We report the mean nearest-neighbour distance and net spin moment per atom of 7 crystals of four elements. All values were computed with r2SCAN in the unnamed code.

```
crystal,structure,mean nearest-neighbour distance (Å),net moment per atom (μB)
La3GdPt4Bi4,P-43m,2.96,0.59
HfVSiC,R3m,2.25,0.22
ZrTiMo2N4,P3m1,2.15,0.10
La2TiInO6,R-3,2.12,0.10
SrEuCuO4,I4mm,2.07,0.87
HfTi2VO8,Pmm2,1.92,0.08
SrMnSO6,P312,1.79,0.33
```

We find no clear trend between the mean nearest-neighbour distance and the net spin moment per atom. The mean nearest-neighbour distance spans from 1.79 Å for SrMnSO6 to 2.96 Å for La3GdPt4Bi4.